### Minimum direct gaps across crystals that contain indium

The table lists minimum direct gaps for 15 crystals that contain indium, calculated with r2SCAN in VASP. Geometry came from a prior PBE relaxation. Atomic masses were taken from the formulas. They are not calculation output.

\begin{tabular}{lrrr}
\hline
crystal & structure & mean atomic mass (u) & minimum direct gap (eV) \\
\hline
In5As2P3 & R3m & 82 & 0.36 \\
AlInCdO4 & R3m & 45 & 1.50 \\
ScIn2N3 & Cmc2\_1 & 53 & 1.96 \\
YSc2AlIn2N6 & Cm & 43 & 2.23 \\
GaInTl2Se4 & I-42m & 114 & 1.04 \\
In2Se3 & Cc & 93 & 0.98 \\
ScGa2InO6 & Cm & 40 & 2.47 \\
ScGaIn2N4 & Cm & 50 & 1.21 \\
AlGa2InSe6 & Cm & 76 & 1.12 \\
GaIn2As2P & P3m1 & 80 & 0.16 \\
Sc2AlGaIn2N6 & Pm & 42 & 2.18 \\
AlIn5N6 & P31m & 57 & 0.51 \\
YInPdO4 & I4mm & 53 & 1.00 \\
LuScIn2O6 & P-3m1 & 55 & 2.64 \\
GaInO3 & R-3c & 47 & 1.84 \\
\hline
\end{tabular}

In most pairs of crystals, the one with the higher mean atomic mass has the smaller minimum direct gap. An exception: LuScIn2O6 has a higher mean atomic mass than AlInCdO4 (55 u, 45 u), while its minimum direct gap of 2.64 eV is larger than the 1.50 eV of AlInCdO4.